**Crystals of space group Pn-3m: elastic constant C11 and volume per atom**

For 7 crystals of space group Pn-3m, the table lists elastic constant C11 and volume per atom as calculated at the PBEsol level in GPAW 26.7.0. The mean atomic mass needs no calculation. I derived it from the formula of each crystal.

| crystal | C11 (GPa) | volume per atom (Å³) | mean atomic mass (u) |
|---|---|---|---|
| Cu2O | 140.4 | 12.8 | 47.70 |
| Ag2O | 88.9 | 17.4 | 77.25 |
| Na2O | 27.4 | 21.0 | 20.66 |
| Cu2Se | 60.6 | 22.9 | 68.69 |
| Ag2S | 54.4 | 25.3 | 82.60 |
| Ag2Se | 44.4 | 29.2 | 98.24 |
| Na2Se | 12.0 | 40.3 | 41.65 |

At the top end of elastic constant C11 is Cu2O with 140.4 GPa. At the bottom end is Na2Se with 12.0 GPa. I see a general tendency for the elastic constant C11 to decrease as the volume per atom increases.

Ag2S goes against this. Its volume per atom is larger than that of Na2O (25.3 Å³ against 21.0 Å³), yet its elastic constant C11 is higher (54.4 GPa against 27.4 GPa). Mean elastic constant C11: 85.6 GPa for the 3 crystals that contain oxygen, 42.9 GPa for the rest. Replacing one element by the next in its group lowers the elastic constant C11 at every step (Ag2O 88.9 GPa, Ag2S 54.4 GPa, Ag2Se 44.4 GPa).